Calculations with WC+SOC in GPAW gave the band gaps of 10 crystals that contain phosphorus. The table shows the results. The crystal structures had been relaxed with r2SCAN before these calculations. The formula alone gives the mean atomic mass. No calculation is needed for it.

| crystal | band gap (eV) | mean atomic mass (u) |
|---|---|---|
| GaInP2 (P4/mmm) | 0.000 | 61.6 |
| GaIn3P4 (Pm-3m) | 0.000 | 67.3 |
| Ba2Cu2AsP (P-6m2) | 0.000 | 84.6 |
| InP (rock salt) | 0.000 | 72.9 |
| AlGa4InAs5P (Cm) | 0.400 | 68.9 |
| Al2Ga3InAs5P (Cm) | 0.524 | 65.3 |
| Al2GaInP4 (P3m1) | 1.020 | 45.3 |
| AlGa2As2P (Imm2) | 1.023 | 57.9 |
| AlGa2In3P6 (Pm) | 1.030 | 58.1 |
| Al5InAs5P (Cm) | 1.253 | 54.6 |

A mean band gap of 0.875 eV holds for the 6 crystals that contain aluminium. The other crystals have a mean band gap of 0.000 eV. There is an inverse trend between the band gap and the mean atomic mass. Crystals with a larger band gap mostly show a lower mean atomic mass. AlGa4InAs5P and GaInP2 go against this trend. AlGa4InAs5P has the larger band gap of the two, 0.400 eV against 0.000 eV. Yet its mean atomic mass is higher: 68.9 u against 61.6 u.